Below you'll find 17 crystals of space group R3 that contain oxygen with their longitudinal speed of sound, elastic constant C44, mean nearest-neighbour distance and Debye temperature. These are calculated values. The method was MACE-MPA-0, run in MACE 0.3.16.

| crystal | longitudinal speed of sound (km/s) | C44 (GPa) | mean nearest-neighbour distance (Å) | elastic Debye temperature (K) |
|---|---|---|---|---|
| NiSnBi2O6 | 4.437 | 50 | 2.12 | 331.9 |
| TiMn3O6 | 7.094 | 42 | 1.97 | 509.7 |
| YScBi2O6 | 5.132 | 49 | 2.21 | 337.6 |
| MgZn5O6 | 6.048 | 36 | 2.00 | 413.4 |
| LaScFeBiO6 | 5.169 | 52 | 2.12 | 390.8 |
| Mg4SiGeSn2O12 | 7.967 | 103 | 1.93 | 685.0 |
| ScInBi2O6 | 4.173 | 35 | 2.15 | 299.8 |
| LaScRu2O6 | 5.405 | 47 | 2.10 | 327.7 |
| GaFe3O6 | 6.731 | 57 | 1.99 | 523.7 |
| YTiAl2O6 | 8.022 | 84 | 1.96 | 648.1 |
| MgCdGeSnO6 | 6.702 | 79 | 1.99 | 540.2 |
| Sc2TiInO6 | 7.028 | 62 | 2.06 | 523.1 |
| Sc2Al3In3O12 | 7.284 | 77 | 1.97 | 586.9 |
| KLiBi2O6 | 4.164 | 37 | 2.18 | 325.7 |
| LuScAlInO6 | 6.494 | 78 | 2.01 | 510.4 |
| MgHf2ZnO6 | 5.385 | 41 | 2.05 | 389.9 |
| SrSc2SnO6 | 6.660 | 57 | 2.11 | 499.7 |

Crystals with a higher Debye temperature mostly have a higher elastic constant C44 as well. It is a tendency, not a strict rule. Against this, MgZn5O6 has a higher Debye temperature than NiSnBi2O6 (413.4 K against 331.9 K). Its elastic constant C44, 36 GPa, is lower than that of NiSnBi2O6, 50 GPa. A further case is TiMn3O6 next to LaScFeBiO6. The Debye temperature is 509.7 K for TiMn3O6 and 390.8 K for LaScFeBiO6, which makes it higher for TiMn3O6. The elastic constant C44 of TiMn3O6, at 42 GPa, is still lower than that of LaScFeBiO6, at 52 GPa.